## Table of substitution energy and distance to the site's neighbours for manganese-doped crystals that contain oxygen

Listed are 8 manganese-doped crystals that contain oxygen with their substitution energy and distance to the site's neighbours, all calculated with r2SCAN as implemented in the unnamed plane-wave code.

| crystal | crystal structure | defect | substitution energy (eV) | mean distance to neighbours (Å) |
|---|---|---|---|---|
| MgZn4CdO6 | Cm | Mn-doped, cell of 24 atoms | −0.509 | 2.06 |
| MgGeO3 | R-3 | Mn-doped, cell of 40 atoms | 2.352 | 2.16 |
| Cu2O | Pn-3m | Mn-doped, cell of 48 atoms | −0.482 | 1.90 |
| Ba4LaRu3O12 | C2/m | Mn-doped, cell of 40 atoms | −2.923 | 1.93 |
| Sr3LiSbO6 | R-3c | Mn-doped, cell of 44 atoms | 3.033 | 2.28 |
| Ba2LaRuO6 | P-1 | Mn-doped, cell of 40 atoms | −1.170 | 1.94 |
| ZrO2 | P2_1/c | Mn-doped, cell of 24 atoms | 6.242 | 2.10 |
| GaCuSiO4 | Cc | Mn-doped, cell of 42 atoms | −1.712 | 2.04 |

The substitution energy of Mn-doped ZrO2, 6.242 eV, is the highest substitution energy listed, while that of Mn-doped Ba4LaRu3O12, −2.923 eV, is the lowest substitution energy. In general, the substitution energy is higher where the distance to the site's neighbours is larger. The tendency does not hold for Mn-doped GaCuSiO4 and Mn-doped Cu2O. With a larger distance to the site's neighbours (2.04 Å against 1.90 Å), Mn-doped GaCuSiO4 still has a lower substitution energy (−1.712 eV against −0.482 eV).

Defect energies are given for neutral defects, with atoms exchanged with the pure elements.